Crystals with the zinc-blende structure and their lattice parameter a and elastic constant C11

Using VASP at the PBE+D3(BJ) level, we obtain the lattice parameter a and elastic constant C11 for 8 crystals with the zinc-blende structure. The table below summarizes them.

| crystal | a (Å) | C11 (GPa) |
|---|---|---|
| BP | 4.51 | 352.3 |
| ZnO | 4.59 | 159.5 |
| GaP | 5.45 | 132.2 |
| CdO | 5.12 | 105.5 |
| ZnSe | 5.66 | 85.1 |
| InAs | 6.11 | 74.7 |
| MgS | 5.62 | 73.2 |
| InSb | 6.54 | 58.4 |

On the whole, the elastic constant C11 falls as the lattice parameter a rises, although the trend admits exceptions. GaP and CdO depart from the trend. With a lattice parameter a of 5.45 Å, GaP exceeds CdO (5.12 Å), yet the elastic constant C11 of GaP, 132.2 GPa, is higher than that of CdO, 105.5 GPa. For BP the lattice parameter a is 4.51 Å, for ZnO it is 4.59 Å, almost the same. The elastic constant C11, in contrast, differs clearly: 352.3 GPa and 159.5 GPa. BP shows the highest elastic constant C11 in the table (352.3 GPa), while InSb shows the lowest (58.4 GPa).